For 13 films with (110) faces we have calculated the electron affinity, mean nearest-neighbour distance and minimum direct gap with PBEsol, using the unnamed plane-wave code, and the results are collected in the following table.

| crystal | crystal structure | film | electron affinity (eV) | mean nearest-neighbour distance (Å) | minimum direct gap (eV) |
|---|---|---|---|---|---|
| K2SiF6(110) | Fm-3m | 11.4 Å | 1.348 | 1.94 | 6.97 |
| LiF(110) | rock salt | 9.9 Å | 0.957 | 1.94 | 6.22 |
| ZrO2(110) | P2_1/c | 7.3 Å | 2.278 | 2.02 | 3.80 |
| ScTaO4(110) | P2/c | 3.7 Å | 3.265 | 1.94 | 3.73 |
| NbBiO4(110) | Cmc2_1 | 11.3 Å | 3.706 | 1.98 | 2.82 |
| BeTe(110) | zinc blende | 13.9 Å | 3.824 | 2.40 | 2.06 |
| Mg2SbN3(110) | Cmc2_1 | 10.2 Å | 4.352 | 1.99 | 1.15 |
| InP(110) | zinc blende | 10.4 Å | 4.193 | 2.53 | 1.11 |
| CuBSe2(110) | I-42d | 7.4 Å | 4.053 | 2.10 | 1.08 |
| GaCuSe2(110) | I-42d | 9.8 Å | 4.120 | 2.36 | 1.05 |
| BeSnAs2(110) | I-42d | 7.9 Å | 4.551 | 2.32 | 0.83 |
| GaAlP2(110) | I-42d | 5.8 Å | 5.181 | 2.34 | 0.43 |
| Mg2Ge(110) | antifluorite | 9.0 Å | 3.621 | 2.72 | 0.22 |

Of all the crystals in the table, K2SiF6(110) has the largest minimum direct gap, 6.97 eV, and Mg2Ge(110) the smallest, 0.22 eV. The mean nearest-neighbour distance tends to run against the minimum direct gap. Crystals whose minimum direct gap is larger mostly show a smaller mean nearest-neighbour distance, though not in every case. BeTe(110) is an exception: its minimum direct gap is larger than that of CuBSe2(110) (2.06 eV against 1.08 eV), yet its mean nearest-neighbour distance is larger, 2.40 Å against 2.10 Å. InP(110) and BeSnAs2(110) also do not follow the tendency. With 1.11 eV, the minimum direct gap of InP(110) is larger than the 0.83 eV of BeSnAs2(110), while the mean nearest-neighbour distance of InP(110), 2.53 Å, is larger than that of BeSnAs2(110), 2.32 Å.